## Calculated layer spacing, effective electron mass and effective hole mass for sheets that contain tin

The table below lists the layer spacing, effective electron mass and effective hole mass of 13 sheets that contain tin, calculated with r2SCAN+rVV10 in VASP 6.6.1.

```
crystal          form  layer spacing (Å)  electron mass (mₑ)  hole mass (mₑ)
SnS2         5 layers             5.9744               0.381             2.7
MgSnP2S6     2 layers             6.5705               0.628             0.9
HfSnO3       2 layers             6.8300               0.872             0.7
NbSn2BiO6    2 layers             6.6732               1.262             0.7
GeSn2Se3S3   2 layers             6.0979               0.346             0.5
SnPS3        2 layers             6.4358               0.727             0.5
Ge5Sn3Se4S4  2 layers            11.0433               0.319             0.4
SnSeS        5 layers             6.1072               0.350             0.4
PtSnSe4      3 layers             5.9559               0.415             0.4
SnSe2        2 layers             6.2575               0.313             0.3
SnBiSbTe4    2 layers            14.0919               0.129             0.3
SnSe         2 layers             5.7712               0.183             0.2
SnPbTe2      2 layers             6.3338               0.118             0.1
```

Comparing the layer spacing with the effective electron mass, there is no clear relation between them for this set of crystals. SnBiSbTe4 has the largest layer spacing in the table, 14.0919 Å, and SnSe the smallest, 5.7712 Å. Compare SnPS3 and SnPbTe2. Their layer spacings are 6.4358 Å and 6.3338 Å, nearly equal, but their effective electron masses are 0.727 mₑ and 0.118 mₑ.